# Exercise: comparing density of states near the Fermi level, maximum atomic spin moment and degree of spin polarisation near the Fermi level across crystals that contain oxygen

Using WC as implemented in SIESTA, the density of states near the Fermi level, maximum atomic spin moment and degree of spin polarisation near the Fermi level were calculated for 10 crystals that contain oxygen. The results are shown below. The crystal structures used here had been relaxed beforehand with PBE.

```
crystal           DOS within 0.2 eV of the Fermi level (states/eV per atom)  max. spin moment of an atom (μB)  degree of spin polarisation (%)
LaFeSO2 (P4/mmm)                                                       0.53                             2.861                               56
Zn2CdNiO4 (Amm2)                                                       0.30                             1.602                               94
LaCoO3 (R-3c)                                                          0.81                             1.299                               73
NaRu2BiO6 (R3)                                                         0.53                             1.252                               28
VO2 (rutile)                                                           0.50                             1.036                               98
TiRuO4 (Cmmm)                                                          0.58                             0.782                               36
LaCoPO (P4/nmm)                                                        0.33                             0.530                               11
ZrTiNbO6 (P3m1)                                                        0.46                             0.464                               97
Mg2CuO3 (Immm)                                                         0.53                             0.460                               54
LaNiO3 (R-3c)                                                          0.38                             0.348                               34
```

Looking down the density of states near the Fermi level column, the largest value belongs to LaCoO3 (0.81 states/eV per atom) and the smallest to Zn2CdNiO4 (0.30 states/eV per atom). For this set, the density of states near the Fermi level and the maximum atomic spin moment appear to be unrelated.